The table lists 11 crystals that contain germanium with their shear modulus, volume per atom and density. We calculated these values with MACE-MPA-0, using MACE. We list the mean atomic mass for reference. It derives from the formula, not from the calculations.

\begin{tabular}{lrrrrr}
\hline
crystal & structure & shear modulus (GPa) & volume per atom (Å³) & mean atomic mass (u) & density (g/cm³) \\
\hline
SiGe2SnO8 & Pmmn & 124.08 & 10.0 & 35 & 5.82 \\
Hf4TiSiGeSnO16 & Pmmm & 100.47 & 11.4 & 52 & 7.48 \\
ZrWGe2O8 & Cmm2 & 94.17 & 11.2 & 46 & 6.76 \\
Fe3Ge & Cu3Au type & 62.75 & 12.2 & 60 & 8.17 \\
Ni2PdPtSi2Ge2 & Pm & 57.18 & 14.4 & 78 & 8.97 \\
Ni3PdSiGe & P2\_1/m & 47.13 & 12.3 & 64 & 8.61 \\
Si8GeSn2C5 & Cm & 35.54 & 15.8 & 37 & 3.91 \\
Co5Si3Ge2 & P4/mmm & 34.31 & 11.1 & 52 & 7.85 \\
Si4Ge3Sn3PbC5 & Pm & 33.08 & 17.5 & 60 & 5.67 \\
BaZrAl4SiGe3 & Pm & 28.39 & 21.7 & 58 & 4.46 \\
BaCu2GeO4 & P-3m1 & 9.79 & 16.8 & 50 & 4.94 \\
\hline
\end{tabular}

In most cases, the crystals with a higher shear modulus have a smaller volume per atom. Fe3Ge and Co5Si3Ge2 run against this trend. Fe3Ge has the higher shear modulus (62.75 GPa against 34.31 GPa). Yet its volume per atom is larger (12.2 Å³ against 11.1 Å³). The shear modulus reaches its maximum of 124.08 GPa for SiGe2SnO8. Its minimum, 9.79 GPa, belongs to BaCu2GeO4. The mean shear modulus is 82.13 GPa over the 4 crystals that contain oxygen. It is 42.63 GPa over the remaining crystals.